Calculated maximum gap near the Fermi level, defect formation energy, maximum shift of a host atom and outward shift of the neighbours for point defects in crystals that contain zinc

Values of maximum gap near the Fermi level, defect formation energy, maximum shift of a host atom and outward shift of the neighbours were calculated for 13 point defects in crystals that contain zinc using PBEsol in VASP and are tabulated here.

| crystal | crystal structure | defect | max. gap near the Fermi level (eV) | defect formation energy (eV) | max. shift of a host atom (Å) | mean outward shift of neighbours (Å) |
|---|---|---|---|---|---|---|
| MgZn4CdO6 | P3m1 | Mg-on-Zn antisite (site 4 of 4), cell of 36 atoms | 0.34 | −2.46 | 0.0 | 0.0 |
| Na2MgZnAs2 | P-4m2 | Na-on-Mg antisite, −2% biaxial strain in the (001) plane, cell of 24 atoms | 0.48 | 1.35 | 0.1 | 0.0 |
| ZnTe | wurtzite | Zn-on-Te antisite, cell of 36 atoms | 0.54 | 4.27 | 0.1 | −0.1 |
| Zn2TeSe | R3m | Te-on-Se antisite, +0.5% biaxial strain in the (0001) plane, cell of 28 atoms | 0.66 | 0.43 | 0.1 | 0.1 |
| Zn4CdSe4S | R3m | Zn vacancy (site 2 of 4), cell of 29 atoms | 0.90 | 3.19 | 0.2 | −0.1 |
| MgZn5O6 | P3m1 | Mg-on-Zn antisite (site 5 of 5), cell of 36 atoms | 1.02 | −2.46 | 0.0 | 0.0 |
| ZnSnO3 | R32 | Sn vacancy, cell of 39 atoms | 1.20 | 9.84 | 0.3 | 0.2 |
| MgZn2SeS2 | P3m1 | S vacancy (next to 4 Zn), cell of 23 atoms | 1.53 | 3.65 | 0.7 | −0.1 |
| ZnO | zinc blende | O vacancy, cell of 31 atoms | 1.82 | 3.79 | 0.2 | −0.2 |
| HfZn2GeO6 | R3 | Ge-on-Zn antisite (site 1 of 2), cell of 40 atoms | 1.85 | 2.07 | 0.2 | 0.2 |
| Ba2ZnMoO6 | Fm-3m | Mo vacancy, cell of 39 atoms | 1.89 | 15.71 | 0.2 | 0.2 |
| MgZn4O5 | Cm | O vacancy (site 2 of 5), cell of 29 atoms | 1.97 | 4.24 | 0.3 | −0.2 |
| Mg6ZnO7 | C2/m | Mg vacancy (site 2 of 3), cell of 41 atoms | 3.76 | 8.07 | 0.2 | 0.1 |

Across the table, the Mg vacancy in Mg6ZnO7 is at the top end of the maximum gap near the Fermi level range with 3.76 eV, and the Mg-on-Zn antisite in MgZn4CdO6 is at the bottom end with 0.34 eV. There is a positive tendency: where the maximum shift of a host atom is larger, the maximum gap near the Fermi level is usually larger. The S vacancy in MgZn2SeS2 is an exception to this: its maximum shift of a host atom is larger than that of the Mg vacancy in Mg6ZnO7 (0.7 Å against 0.2 Å), yet its maximum gap near the Fermi level is smaller (1.53 eV against 3.76 eV). The 8 crystals that contain oxygen have a mean maximum gap near the Fermi level of 1.73 eV, against 0.82 eV for the others. Defect energies are given for neutral defects, with atoms exchanged with the pure elements.